A table of minimum direct gap and effective electron mass for crystals of space group R3

Here we look at 8 crystals of space group R3. Their minimum direct gap and effective electron mass, given in the table, come from calculations with WC carried out in SIESTA 5.4.2. The crystal structures used here had been relaxed beforehand with another method, PBE. The mean atomic mass is fixed by the formula, so it is not among the calculated results.

```json
[
  {"crystal": "MgTi2ZnO6", "minimum direct gap (eV)": 3.3, "electron mass (mₑ)": 3.123, "mean atomic mass (u)": 28},
  {"crystal": "ScAl2InO6", "minimum direct gap (eV)": 3.3, "electron mass (mₑ)": 0.397, "mean atomic mass (u)": 31},
  {"crystal": "Al2GaInO6", "minimum direct gap (eV)": 3.0, "electron mass (mₑ)": 0.277, "mean atomic mass (u)": 33},
  {"crystal": "AlGaIn2O6", "minimum direct gap (eV)": 2.0, "electron mass (mₑ)": 0.200, "mean atomic mass (u)": 42},
  {"crystal": "AlIn3O6", "minimum direct gap (eV)": 1.5, "electron mass (mₑ)": 0.182, "mean atomic mass (u)": 47},
  {"crystal": "ScIn3O6", "minimum direct gap (eV)": 2.0, "electron mass (mₑ)": 0.249, "mean atomic mass (u)": 49},
  {"crystal": "GaIn3O6", "minimum direct gap (eV)": 1.1, "electron mass (mₑ)": 0.136, "mean atomic mass (u)": 51},
  {"crystal": "LuIn3O6", "minimum direct gap (eV)": 1.7, "electron mass (mₑ)": 0.207, "mean atomic mass (u)": 62}
]
```

As a rule, though not without exceptions, a larger effective electron mass goes together with a larger minimum direct gap in this table. One exception is LuIn3O6 compared with AlGaIn2O6. Its effective electron mass of 0.207 mₑ exceeds the 0.200 mₑ of AlGaIn2O6, while its minimum direct gap of 1.7 eV is smaller than the 2.0 eV of AlGaIn2O6.